**Calculated density and volume per atom of crystals of space group P-62m**

For 9 crystals of space group P-62m, the table gives the density and volume per atom as calculated with PBE. The calculations were run in VASP 6.6.1. Unlike the other columns, the mean atomic mass needs no calculation, since it is fixed by the formula alone.

```
crystal  density (g/cm³)  volume per atom (Å³)  mean atomic mass (u)
TiW2N3             12.56                 10.08                  76.3
Co2W               13.49                 12.38                 100.6
Al2Cu               4.40                 14.78                  39.2
Zn3BiO              6.57                 21.29                  84.2
Ge5Br               5.71                 21.49                  73.8
Al4B3Sb             2.40                 22.66                  32.8
Zn3O                3.34                 26.38                  53.0
Li4Cl               0.77                 27.31                  12.6
Nd3Si2I             4.30                 39.66                 102.6
```

Of the crystals in the table, Nd3Si2I has the largest volume per atom, at 39.66 Å³, and TiW2N3 has the smallest, at 10.08 Å³. The volume per atom mostly runs against the density, so that a higher density tends to come with a smaller volume per atom. This does not hold for Nd3Si2I and Al4B3Sb. Although Nd3Si2I has the higher density of the two (4.30 g/cm³ against 2.40 g/cm³), its volume per atom is larger, at 39.66 Å³ against 22.66 Å³. With a mean atomic mass of 102.6 u against 32.8 u for Al4B3Sb, the atoms of Nd3Si2I are heavier on average. This is why Nd3Si2I is the denser of the two even though its volume per atom is larger, since density is the mean atomic mass divided by the volume per atom.